Calculations with HSE06@PBE in GPAW give the minimum direct gaps of 11 crystals that contain sulfur, collected in the table below. The structures themselves come from an earlier relaxation with PBEsol. Mean atomic mass comes straight from the formula rather than from the calculations.

| crystal | mean atomic mass (u) | minimum direct gap (eV) |
|---|---|---|
| Ge6Te3Se2S (C2/m) | 84.0 | 0.44 |
| Pb3TeSeS (P3m1) | 143.4 | 0.74 |
| Pb4Te3S (Pm) | 155.5 | 0.75 |
| LiNbS3 (C2/m) | 39.2 | 1.45 |
| CdSe4S (Pmn2_1) | 76.7 | 1.45 |
| ZnCd2SeS2 (P3m1) | 72.2 | 1.58 |
| BeHgS2 (P3m1) | 68.4 | 1.81 |
| ZrHf3S8 (P-42m) | 73.6 | 1.94 |
| Mg2ZnCdS4 (C2/m) | 44.3 | 2.30 |
| CaZn2Cd3S6 (P3m1) | 58.4 | 2.45 |
| Na3PS4 (I-43m) | 28.5 | 3.34 |

By and large, the larger the minimum direct gap, the lower the mean atomic mass. The tendency has exceptions, among them ZrHf3S8 and LiNbS3. Although the minimum direct gap of ZrHf3S8 is larger, at 1.94 eV against 1.45 eV, its mean atomic mass is higher: 73.6 u against 39.2 u. Na3PS4 tops the list for minimum direct gap with 3.34 eV, while Ge6Te3Se2S comes last with 0.44 eV. For minimum direct gap, the 3 crystals that contain tellurium average 0.64 eV, against 2.04 eV for the others.